All entries are calculated values: the ionisation energy and minimum direct gap of 6 films with (110) faces, computed with HISS+SOC using the unnamed code. The calculations were performed on structures relaxed beforehand with HSE06.

```
crystal,crystal structure,film,ionisation energy (eV),minimum direct gap (eV)
Bi2SeO6(110),Ccce,5.3 Å,7.7,4.6
Mg2SbN3(110),Cmc2_1,5.1 Å,6.2,2.5
CdSiP2(110),I-42d,14.0 Å,6.2,2.2
GaAlAs2(110),I-42d,14.0 Å,5.8,2.3
GaAlSb2(110),I-42d,4.3 Å,5.6,2.2
Ba4P2O(110),Cmce,6.5 Å,2.8,1.4
```

The ionisation energy ranges from 2.8 eV for Ba4P2O(110) to 7.7 eV for Bi2SeO6(110). A larger minimum direct gap is, for most entries, accompanied by a higher ionisation energy. GaAlAs2(110) and CdSiP2(110) run counter to this tendency. With 2.3 eV, GaAlAs2(110) has a larger minimum direct gap than CdSiP2(110) with 2.2 eV, but a lower ionisation energy: 5.8 eV compared with 6.2 eV.